The distance to the site's neighbours and maximum gap near the Fermi level of 9 iodine-doped crystals were computed at the rev-vdW-DF2 level with Quantum ESPRESSO. The table below collects the results.

| crystal | crystal structure | defect | mean distance to neighbours (Å) | max. gap near the Fermi level (eV) |
|---|---|---|---|---|
| W2Se3S | P3m1 | I-doped, cell of 24 atoms | 2.78 | 0.66 |
| W4TeSe7 | P3m1 | I-doped, cell of 36 atoms | 2.81 | 0.56 |
| MoTe2 | P6_3/mmc | I-doped, cell of 24 atoms | 2.77 | 0.55 |
| Sn2SeS3 | P3m1 | I-doped, cell of 24 atoms | 3.04 | 0.49 |
| WMo3S8 | Pmm2 | I-doped, cell of 24 atoms | 2.81 | 0.48 |
| GeSb2Te3Se | Pm | I-doped, cell of 28 atoms | 3.05 | 0.34 |
| GeSb2Te3S | R3m | I-doped, cell of 28 atoms | 3.16 | 0.31 |
| GeBi4Te7 | P-3m1 | I-doped, cell of 36 atoms | 3.40 | 0.27 |
| GeBi2Sb2Te7 | P3m1 | I-doped, cell of 36 atoms | 3.29 | 0.20 |

Of all entries, the distance to the site's neighbours of I-doped GeBi4Te7 was largest (3.40 Å), and that of I-doped MoTe2 was smallest (2.77 Å). A larger maximum gap near the Fermi level generally went together with a smaller distance to the site's neighbours. One exception was I-doped W2Se3S: its maximum gap near the Fermi level was larger than that of I-doped MoTe2 (0.66 eV against 0.55 eV), yet its distance to the site's neighbours was larger (2.78 Å against 2.77 Å). Averaged over the 4 crystals that contain germanium, the distance to the site's neighbours was 3.23 Å. For the remaining crystals the mean was 2.84 Å.